Below are the surface energy and ionisation energy of 14 films that contain silicon. These were computed, not measured. We used LDA as run in GPAW.

```json
[
  {"crystal": "HfSiC2(11-20)", "crystal structure": "P3m1", "film": "8.3 Å", "surface energy (J/m²)": 1.690, "ionisation energy (eV)": 4.10},
  {"crystal": "ZrSiO4(110)", "crystal structure": "I4_1/amd", "film": "9.3 Å", "surface energy (J/m²)": 1.513, "ionisation energy (eV)": 8.10},
  {"crystal": "Si2GeC(11-20)", "crystal structure": "P3m1", "film": "3.4 Å", "surface energy (J/m²)": 0.567, "ionisation energy (eV)": 5.07},
  {"crystal": "In2Si2O7(110)", "crystal structure": "C2/m", "film": "5.1 Å", "surface energy (J/m²)": 1.149, "ionisation energy (eV)": 7.58},
  {"crystal": "Ag2HgSiTe4(100)", "crystal structure": "I-42m", "film": "9.3 Å", "surface energy (J/m²)": 0.546, "ionisation energy (eV)": 5.35},
  {"crystal": "In2SiS(11-20)", "crystal structure": "R3m", "film": "6.4 Å", "surface energy (J/m²)": 0.574, "ionisation energy (eV)": 5.11},
  {"crystal": "Si3GeSnC3(11-20)", "crystal structure": "P3m1", "film": "8.3 Å", "surface energy (J/m²)": 1.078, "ionisation energy (eV)": 4.66},
  {"crystal": "Sc2Si2O7(110)", "crystal structure": "C2/m", "film": "15.1 Å", "surface energy (J/m²)": 1.165, "ionisation energy (eV)": 7.50},
  {"crystal": "Si2N2O(010)", "crystal structure": "Cmc2_1", "film": "8.2 Å", "surface energy (J/m²)": 2.338, "ionisation energy (eV)": 6.76},
  {"crystal": "SiO2(110)", "crystal structure": "P4_12_12", "film": "10.5 Å", "surface energy (J/m²)": 3.052, "ionisation energy (eV)": 6.72},
  {"crystal": "Ge2SiN4(010)", "crystal structure": "P2_1/m", "film": "4.5 Å", "surface energy (J/m²)": 2.699, "ionisation energy (eV)": 6.26},
  {"crystal": "MoSiC2(11-20)", "crystal structure": "P6_3mc", "film": "6.1 Å", "surface energy (J/m²)": 2.222, "ionisation energy (eV)": 5.02},
  {"crystal": "SnSiO4(010)", "crystal structure": "Cmmm", "film": "6.4 Å", "surface energy (J/m²)": 1.287, "ionisation energy (eV)": 7.81},
  {"crystal": "SiS2(110)", "crystal structure": "I-42d", "film": "5.7 Å", "surface energy (J/m²)": 0.830, "ionisation energy (eV)": 6.77}
]
```

Ionisation energy and surface energy showed no clear relation in this table. The highest ionisation energy belonged to ZrSiO4(110). It came to 8.10 eV. The lowest belonged to HfSiC2(11-20), at 4.10 eV. The 6 crystals that contain oxygen had a mean ionisation energy of 7.41 eV. The others averaged 5.29 eV. In2SiS(11-20) and MoSiC2(11-20) had nearly the same ionisation energy, 5.11 eV and 5.02 eV. Their surface energy differed clearly: 0.574 J/m² against 2.222 J/m².